The following table holds calculated minimum direct gap and formation energy for 17 crystals of space group Cmc2_1 that contain sulfur. VASP was used with PBEsol for all of them.

\begin{tabular}{lrr}
\hline
crystal & minimum direct gap (eV) & formation energy (eV/atom) \\
\hline
Zn3SO2 & 1.256 & -1.2269 \\
Zn3Se2S & 1.555 & -0.7083 \\
Cs2S3 & 1.389 & -0.8753 \\
Ti2SN2 & 1.393 & -1.3005 \\
Mg2ZnSe2S & 2.363 & -1.0816 \\
Mg2CdSeS2 & 2.282 & -1.1072 \\
Li2S3 & 1.827 & -0.7402 \\
Zn2CdS3 & 1.694 & -0.7459 \\
Ag5PS4 & 0.735 & -0.0828 \\
Na2S3 & 1.353 & -0.6937 \\
Mg3Se2S & 2.732 & -1.2857 \\
Li2GeS3 & 2.584 & -0.9102 \\
MgZn2Se2S & 1.960 & -0.8973 \\
Cd3Se2S & 0.708 & -0.5776 \\
Ag5SbS4 & 0.630 & -0.1047 \\
Ag5BiS4 & 0.489 & -0.1075 \\
K2S3 & 1.335 & -0.8310 \\
\hline
\end{tabular}

No crystal in the table has a formation energy above that of Ag5PS4, which is −0.0828 eV/atom. No crystal has one below that of Ti2SN2, which is −1.3005 eV/atom. The formation energy and the minimum direct gap tend to move in opposite directions. There may be exceptions.

Not every pair follows the trend. For Li2S3, the formation energy is −0.7402 eV/atom and the minimum direct gap is 1.827 eV. For Zn3SO2, they are −1.2269 eV/atom and 1.256 eV. So Li2S3 has the higher formation energy but the larger minimum direct gap. A similar formation energy does not mean a similar minimum direct gap. Ti2SN2 and Mg3Se2S show this. Their formation energies are −1.3005 eV/atom and −1.2857 eV/atom, their minimum direct gaps 1.393 eV and 2.732 eV. The series Li2S3 −0.7402 eV/atom, Na2S3 −0.6937 eV/atom, K2S3 −0.8310 eV/atom replaces one element by the next one down the group. The formation energy shows no steady trend.